## Crystals of the NiAs type compared by elastic constant C33 and mean nearest-neighbour distance

r2SCAN calculations in the unnamed plane-wave code gave the elastic constant C33 and mean nearest-neighbour distance listed here for 8 crystals of the NiAs type.

\begin{tabular}{lrr}
\hline
crystal & C33 (GPa) & mean nearest-neighbour distance (Å) \\
\hline
PtSn & 301.3 & 2.746 \\
HfN & 580.0 & 2.266 \\
InAu & 125.2 & 2.828 \\
PtAs & 295.2 & 2.623 \\
AuSn & 152.6 & 2.838 \\
AlP & 226.6 & 2.520 \\
PtBi & 219.2 & 2.826 \\
PtSb & 247.0 & 2.770 \\
\hline
\end{tabular}

The largest mean nearest-neighbour distance belongs to AuSn (2.838 Å), the smallest to HfN (2.266 Å). Crystals with a higher elastic constant C33 mostly have a smaller mean nearest-neighbour distance.

PtSn goes against this: its elastic constant C33 is higher than that of AlP (301.3 GPa against 226.6 GPa), yet its mean nearest-neighbour distance is larger (2.746 Å against 2.520 Å). Down one group (PtAs 2.623 Å, PtSb 2.770 Å, PtBi 2.826 Å), the mean nearest-neighbour distance increases at every step.